# Crystals of space group Pm-3m: bulk modulus, Debye temperature, Young's modulus and mean nearest-neighbour distance

This table collects bulk modulus, Debye temperature, Young's modulus and mean nearest-neighbour distance for 10 crystals of space group Pm-3m, each calculated with PBEsol in GPAW.

| crystal | bulk modulus (GPa) | elastic Debye temperature (K) | Young's modulus (GPa) | mean nearest-neighbour distance (Å) |
|---|---|---|---|---|
| Cs4I3Br | 10.5 | 97.49 | 12.22 | 3.7765 |
| Cs4IBr3 | 11.7 | 107.49 | 13.83 | 3.6672 |
| Ba3GeS4 | 49.3 | 262.31 | 65.81 | 3.0895 |
| Pb4SeS3 | 57.0 | 221.17 | 79.08 | 2.9765 |
| Na4BrCl3 | 25.3 | 279.85 | 36.60 | 2.8414 |
| Al4As3P | 93.5 | 352.07 | 86.49 | 2.6018 |
| Hf3AlC | 159.4 | 350.44 | 210.37 | 2.3990 |
| ZrTa3C4 | 317.2 | 624.28 | 549.61 | 2.2458 |
| Ti3TaC4 | 291.6 | 799.16 | 508.56 | 2.1701 |
| ScCo3C | 236.4 | 586.11 | 284.36 | 2.0410 |

The highest Debye temperature in the table belongs to Ti3TaC4, at 799.16 K, and the lowest to Cs4I3Br, at 97.49 K. On the whole, Debye temperature runs against mean nearest-neighbour distance: where the mean nearest-neighbour distance is larger, the Debye temperature tends to be lower. Compare Ba3GeS4 with Pb4SeS3. Ba3GeS4 has the larger mean nearest-neighbour distance, 3.0895 Å against 2.9765 Å, and still its Debye temperature of 262.31 K is higher than the 221.17 K of Pb4SeS3. For the 4 entries that contain carbon, the mean Debye temperature comes to 590.00 K, while the rest come to 220.06 K.